Below you'll find density, band gap and mean nearest-neighbour distance of 13 crystals of four elements, as calculated with HSE06 in the unnamed plane-wave code. Mean atomic mass in the table comes from the formula, not from the calculations.

```
crystal,structure,density (g/cm³),mean atomic mass (u),band gap (eV),mean nearest-neighbour distance (Å)
ZnCd2Hg2S5,Cm,5.79,85.2,1.44,2.473
Ta2WCN2,Pm,14.51,97.6,0.00,2.071
YScAg2S4,Cmm2,4.82,59.7,1.97,2.592
GaInAu2S4,I-4,6.46,88.3,0.68,2.378
Ga2Ag2TeSe3,C2,5.64,90.0,1.32,2.512
Ti2NbSi4Ge2,C222,5.63,49.6,0.00,2.560
InCdAgSe3,Cm,5.54,95.3,0.74,2.603
ZnAlAsSe,R3m,4.44,61.6,2.35,2.442
Zn3CdHg2O6,Cm,8.58,67.1,1.81,2.044
Ga2TeSeS,Cc,4.50,75.6,2.79,2.390
Ta2CrRuN2,P4mm,13.25,90.5,0.00,2.097
AlGa2Ag3O6,C2/m,6.93,48.8,2.33,1.981
ZnAlNO,Pca2_1,4.60,30.6,3.64,1.869
```

Ta2WCN2 has the highest density here (14.51 g/cm³), and ZnAlAsSe the lowest (4.44 g/cm³). By and large, the density is lower for crystals whose band gap is larger. An exception shows up with Zn3CdHg2O6, whose band gap of 1.81 eV is larger than that of Ti2NbSi4Ge2 (0.00 eV). Its density, 8.58 g/cm³, is nonetheless higher than the 5.63 g/cm³ of Ti2NbSi4Ge2. Splitting the table, the 3 crystals that contain nitrogen average 10.79 g/cm³ in density, and the others 5.83 g/cm³.

Whether every crystal here can be made is not something these calculations show. Some are known only on paper.